Crystals of space group P2/m and their Debye temperature and shear modulus

Calculations with MACE 0.3.16 at the MACE-MPA-0 level have now been completed for 11 crystals of space group P2/m, and the table gives their Debye temperature and shear modulus.

```
crystal,elastic Debye temperature (K),shear modulus (GPa)
NaV2S4,306.2,19.19
NaFe2S4,300.5,19.33
LiMgGa2,279.6,19.36
Ge2Sn4Se3S3,238.6,23.21
FeNiS4,539.5,74.19
AlAgPt2Mo12,353.1,76.86
TaNbMo2,341.4,78.33
TaNb2Re,315.1,78.58
TaNbAs4,379.9,79.49
Ni2Pt3Ru5,409.1,126.12
ScAl2InN4,736.5,127.55
```

For shear modulus, the range runs from 19.19 GPa for NaV2S4 up to 127.55 GPa for ScAl2InN4. Crystals with a higher shear modulus mostly have a higher Debye temperature as well, though not in every case. Against this trend, Ge2Sn4Se3S3 has a higher shear modulus than NaV2S4 (23.21 GPa and 19.19 GPa), but its Debye temperature of 238.6 K is lower than the 306.2 K of NaV2S4. Although Ni2Pt3Ru5 and ScAl2InN4 have nearly the same shear modulus (126.12 GPa and 127.55 GPa), their Debye temperatures differ clearly, at 409.1 K and 736.5 K.